### Table of density of states near the Fermi level and maximum atomic spin moment for single layers

For 13 single layers, r2SCAN calculations in GPAW yield the density of states near the Fermi level and maximum atomic spin moment shown in the table. A prior PBE relaxation fixes the structures used here.

| crystal | DOS within 0.2 eV of the Fermi level (states/eV per atom) | max. spin moment of an atom (μB) |
|---|---|---|
| Mn2BiPS6 | 0.30 | 3.832 |
| FeCl2 | 0.74 | 3.530 |
| CrSe2 | 0.60 | 2.620 |
| VCl3 | 0.58 | 1.904 |
| ZrTaMoS6 | 0.28 | 1.827 |
| ZrTaMoSe6 | 0.44 | 1.715 |
| ZrTaMoTe6 | 0.50 | 1.576 |
| Hf2VSe6 | 0.34 | 1.421 |
| VSe2 | 0.44 | 1.280 |
| Hf2VSe2S4 | 0.24 | 1.224 |
| TiCdNiTe4 | 0.67 | 0.927 |
| TiCl3 | 0.83 | 0.786 |
| Re3Se5S | 0.44 | 0.645 |

At 0.83 states/eV per atom, the density of states near the Fermi level of TiCl3 is the highest in the set. Hf2VSe2S4 has the lowest, 0.24 states/eV per atom. The maximum atomic spin moment gives no useful indication of the density of states near the Fermi level here.